The table below lists the mean nearest-neighbour distance and minimum direct gap of 19 crystals that contain iodine, all calculated with r2SCAN+rVV10 in VASP.

| crystal | structure | mean nearest-neighbour distance (Å) | minimum direct gap (eV) |
|---|---|---|---|
| Ca3H2I4 | I4/mmm | 2.6427 | 3.1 |
| BiI3 | P-31m | 3.0902 | 2.6 |
| ScAgI4 | P2/m | 2.9104 | 1.1 |
| CdGe2I6 | P-3m1 | 3.0029 | 2.4 |
| La2GeI2 | R-3m | 3.1712 | 0.6 |
| HgI | I4/mmm | 2.7015 | 2.1 |
| ZrIN | R-3m | 2.4553 | 2.1 |
| ZrTiI2N2 | Pmm2 | 2.3422 | 0.8 |
| Ag2PbSbI | P3m1 | 2.8635 | 1.0 |
| CuI | zinc blende | 2.5926 | 1.7 |
| CdI2 | R-3m | 3.0002 | 2.6 |
| PbIBr | P3m1 | 3.1047 | 2.8 |
| LaPbPI2 | P-6m2 | 3.1021 | 0.2 |
| PbIBr | R3m | 3.1044 | 2.8 |
| LiI | I4/mmm | 2.8201 | 4.8 |
| CuI | P4/nmm | 2.6442 | 2.0 |
| AsTeI | P3m1 | 2.8816 | 1.3 |
| H2C9S2I2N2 | P-1 | 1.4157 | 1.6 |
| BiIO | P4/nmm | 2.6823 | 2.2 |

We see no systematic link between the mean nearest-neighbour distance and the minimum direct gap among these crystals. The largest minimum direct gap in the table belongs to LiI, at 4.8 eV, and the smallest to LaPbPI2, at 0.2 eV. Compare LaPbPI2 with PbIBr (R3m). The mean nearest-neighbour distance is almost equal (3.1021 Å against 3.1044 Å), while the minimum direct gap is 0.2 eV for the one and 2.8 eV for the other.